Maximum zone-centre phonon frequency without LO shift, elastic constant C11 and Grüneisen parameter of crystals with the Heusler structure

For 9 crystals with the Heusler structure, the table gives the maximum zone-centre phonon frequency without LO shift, elastic constant C11 and Grüneisen parameter as calculated with PET-OMAD-S in UPET 0.3.1.

```
crystal,"max. phonon at Γ, no LO shift (cm⁻¹)",C11 (GPa),Grüneisen parameter at 300 K
LiAg2Ge,328,85,2.4
LiAg2Si,355,103,2.3
ScInAu2,180,126,2.5
LiIn2Ru,342,130,1.7
LiGa2Ru,396,132,1.9
LiAl2Ru,448,151,1.6
LiAl2Ir,433,159,1.6
LiCo2Ge,504,259,1.6
TiNbMo2,273,261,1.7
```

On the whole, the Grüneisen parameter is smaller where the maximum zone-centre phonon frequency without LO shift is higher. Against this tendency, LiAg2Si has a higher maximum zone-centre phonon frequency without LO shift than TiNbMo2 (355 cm⁻¹ against 273 cm⁻¹) and still a larger Grüneisen parameter (2.3 against 1.7). For LiAl2Ru 1.6, LiGa2Ru 1.9, LiIn2Ru 1.7, where a single element moves down its group, the Grüneisen parameter shows no steady trend.